For 10 crystals that contain gallium, we calculated the effective electron mass, effective hole mass and band gap with PBE, using SIESTA 5.4.2. The results are collected in the table that follows. The crystal structures used here had been relaxed beforehand with a different method, r2SCAN.

```
crystal,structure,electron mass (mₑ),hole mass (mₑ),band gap (eV)
GaIn3Hg2Se8,C2,0.1,0.2,0.9
GaInHgSe4,I-4,0.1,0.3,1.0
Ga3InHg2Se8,C2,0.1,0.3,1.0
Ga2HgSe4,I-4,0.1,0.3,1.2
Ga2InBN4,P3m1,0.2,0.5,1.1
YGa2BN4,P3m1,0.2,0.7,1.8
GaAlN2,P3m1,0.3,0.7,2.7
AlGaS3,Cc,0.4,1.4,2.3
MnGaS2I,P2/m,0.8,0.4,0.3
ScGa2BN4,P3m1,0.8,0.8,2.1
```

The largest effective hole mass belongs to AlGaS3 (1.4 mₑ), while GaIn3Hg2Se8 has the smallest (0.2 mₑ). There is a general tendency in the table for a larger effective hole mass to go along with a larger effective electron mass. Compare YGa2BN4 and MnGaS2I: the effective hole mass is larger for YGa2BN4 (0.7 mₑ, against 0.4 mₑ), while the effective electron mass is smaller (0.2 mₑ, against 0.8 mₑ). The 4 crystals that contain selenium have a mean effective hole mass of 0.3 mₑ, while the rest average 0.8 mₑ.